### Calculated outward shift of the neighbours and maximum shift of a host atom for point defects in crystals that contain germanium

Each of the 13 point defects in crystals that contain germanium in this table has its outward shift of the neighbours and maximum shift of a host atom given, calculated with SevenNet-0 in SevenNet 0.13.0.

```
crystal   crystal structure                                                             defect  mean outward shift of neighbours (Å)  max. shift of a host atom (Å)
Ge7Sn                  P3m1                                       Sn vacancy, cell of 31 atoms                                 −0.42                           0.43
Si2GeN4                  Pm                          N vacancy (site 7 of 8), cell of 27 atoms                                 −0.13                           0.19
Si2GeO6                  C2                                Si-on-Ge antisite, cell of 36 atoms                                 −0.12                           0.15
YAl2Ge2               P-3m1                                 Al-on-Y antisite, cell of 30 atoms                                 −0.12                           0.12
Si5GeN8                  Pm                          N vacancy (site 5 of 8), cell of 27 atoms                                 −0.10                           0.15
Si2Ge3Sn                 Cm  Si-on-Ge antisite (next to 1 Ge, 1 Si and 2 Sn), cell of 36 atoms                                 −0.05                           0.08
NaTaGeO5               C2/c                O vacancy (next to 1 Ge and 1 Ta), cell of 31 atoms                                 −0.05                           0.35
Mg8SiGe3              Pm-3m                                Si-on-Ge antisite, cell of 24 atoms                                 −0.02                           0.02
SiGeO4                 Pnc2                                Ge-on-Si antisite, cell of 24 atoms                                  0.07                           0.08
SiGeN2O                  Cm                                       Si vacancy, cell of 29 atoms                                  0.07                           0.30
Ge2SiN4              P2_1/m                                Ge-on-Si antisite, cell of 28 atoms                                  0.08                           0.09
Si14GeSn              P-4m2                  Sn-on-Si antisite (site 1 of 4), cell of 32 atoms                                  0.17                           0.19
GeI2                      –                          I-on-Ge antisite, sheet, cell of 36 atoms                                  0.23                           0.23
```

No clear link between the maximum shift of a host atom and the outward shift of the neighbours shows up in these rows. The outward shift of the neighbours ranges from −0.42 Å for the Sn vacancy in Ge7Sn up to 0.23 Å for the I-on-Ge antisite in GeI2.